# Crystals of two elements: shear modulus, longitudinal speed of sound and density

The table below lists the shear modulus, longitudinal speed of sound and density of 14 crystals of two elements, as calculated with PET-OMat-S in UPET 0.3.1.

| crystal | shear modulus (GPa) | longitudinal speed of sound (km/s) | density (g/cm³) |
|---|---|---|---|
| AgPt (R-3m) | 55.62 | 3.90 | 15.34 |
| GdTl3 (Cu3Au type) | 21.82 | 2.55 | 11.45 |
| Co2Rh (C2/m) | 90.34 | 4.75 | 10.13 |
| MoC (NiAs type) | 219.63 | 8.58 | 8.54 |
| HfSe2 (Pca2_1) | 34.70 | 3.92 | 8.04 |
| PbSe (rock salt) | 22.48 | 3.03 | 7.91 |
| Mn2P (I4/mcm) | 72.61 | 5.59 | 7.07 |
| Al2Ru (Fddd) | 91.73 | 6.86 | 6.09 |
| ZnTe (P6_422) | 26.23 | 3.68 | 6.03 |
| Ga3Sn (Cm) | 18.39 | 3.37 | 5.89 |
| Mg3Bi2 (P-3m1) | 12.38 | 3.11 | 5.69 |
| ZrAl2 (cubic Laves) | 84.32 | 7.01 | 4.53 |
| CaGe2 (CdI2 type) | 31.80 | 4.63 | 4.34 |
| Na3As (P6_3/mmc) | 12.40 | 3.99 | 2.34 |

As a rule, the crystals with the higher shear modulus are also those with the higher longitudinal speed of sound. An exception is found in PbSe and Na3As: PbSe has the higher shear modulus of the two (22.48 GPa against 12.40 GPa), yet its longitudinal speed of sound is lower than that of Na3As (3.03 km/s against 3.99 km/s). In this set, the longitudinal speed of sound is highest for MoC and lowest for GdTl3, with values of 8.58 km/s and 2.55 km/s.